For 10 point defects in crystals that contain sulfur, the distance to the site's neighbours and maximum gap near the Fermi level were calculated with r2SCAN+rVV10, using VASP 6.6.1, and are collected in the following table.

\begin{tabular}{lrrrr}
\hline
crystal & crystal structure & defect & mean distance to neighbours (Å) & max. gap near the Fermi level (eV) \\
\hline
GeSnSeS & Pm & 25\% Bi & 2.90 & 0.323 \\
PtS2 & CdI2 type & In-doped, cell of 27 atoms & 2.58 & 0.664 \\
SnS2 & CdI2 type & 25\% Li & 2.63 & 0.894 \\
ZrHfS4 & P-3m1 & Cl-doped, cell of 24 atoms & 2.67 & 1.171 \\
ZrS2 & CdI2 type & Cd-doped, cell of 27 atoms & 2.69 & 1.177 \\
HfS2 & CdI2 type & Co-doped, cell of 27 atoms & 2.36 & 1.250 \\
SnPS3 & R-3 & Tl-doped, cell of 30 atoms & 3.29 & 1.317 \\
Ga2SeS & P-6m2 & Bi-doped, cell of 32 atoms & 2.67 & 1.378 \\
BaS & rock salt & 25\% La & 3.12 & 1.787 \\
BeS & zinc blende & 12.5\% Br & 2.48 & 2.307 \\
\hline
\end{tabular}

The largest distance to the site's neighbours in the table is found for Tl-doped SnPS3 (3.29 Å), and the smallest for Co-doped HfS2 (2.36 Å). In this table, the maximum gap near the Fermi level does not follow the distance to the site's neighbours in any clear way. A mean distance to the site's neighbours of 2.94 Å is found for the 3 crystals that contain tin, compared with 2.65 Å for the rest.